Calculated band gaps of crystals with the cubic perovskite structure

For 10 crystals with the cubic perovskite structure, the band gaps have been calculated with WC, using FLEUR MaX-R8.1. The results are collected in the table below. Before the present calculations, PBEsol had been used to relax the crystal structures. The column for mean atomic mass requires no calculation, since it is determined by the formula.

```
crystal,mean atomic mass (u),band gap (eV)
LaMnO3,48.4,0.000
RbSnF3,52.2,1.506
KNiF3,31.0,0.534
LiCdCl3,45.1,1.756
KCdCl3,51.6,1.710
SrVO3,37.3,0.000
CsCdCl3,70.3,1.660
SrTiO3,36.7,1.840
NdCrO3,48.8,0.000
KFeF3,30.4,0.000
```

No clear relation between band gap and mean atomic mass is apparent in this table.